### Crystals that contain magnesium: minimum direct gaps

The table lists the minimum direct gaps of 11 crystals that contain magnesium, calculated with PBEsol in SIESTA 5.4.2. The crystal structures were relaxed beforehand with r2SCAN. The mean atomic mass requires no calculation beyond the formula.

| crystal | structure | minimum direct gap (eV) | mean atomic mass (u) |
|---|---|---|---|
| MgNb2S4 | Pnnm | 0.9 | 48.3 |
| MgZnGa2In2O8 | Pm | 1.7 | 41.9 |
| Mg2ScNbO6 | P4/mmm | 1.7 | 28.2 |
| MgZnO2 | C2/m | 2.5 | 30.4 |
| Lu2MgTiO6 | P4/mmm | 2.5 | 51.8 |
| LaMgAlO4 | Aem2 | 2.5 | 36.3 |
| MgSc2O4 | I4/mmm | 3.1 | 25.5 |
| LaYMgO4 | Aem2 | 3.8 | 45.2 |
| Mg4SiGeO8 | P3m1 | 4.0 | 23.3 |
| Mg4Ta2O9 | P-3c1 | 4.2 | 40.2 |
| RbMgCl3 | P6_3/mmc | 5.0 | 43.2 |

Range of the minimum direct gap: from 0.9 eV for MgNb2S4 to 5.0 eV for RbMgCl3. Across these crystals, the minimum direct gap does not follow the mean atomic mass in any clear way.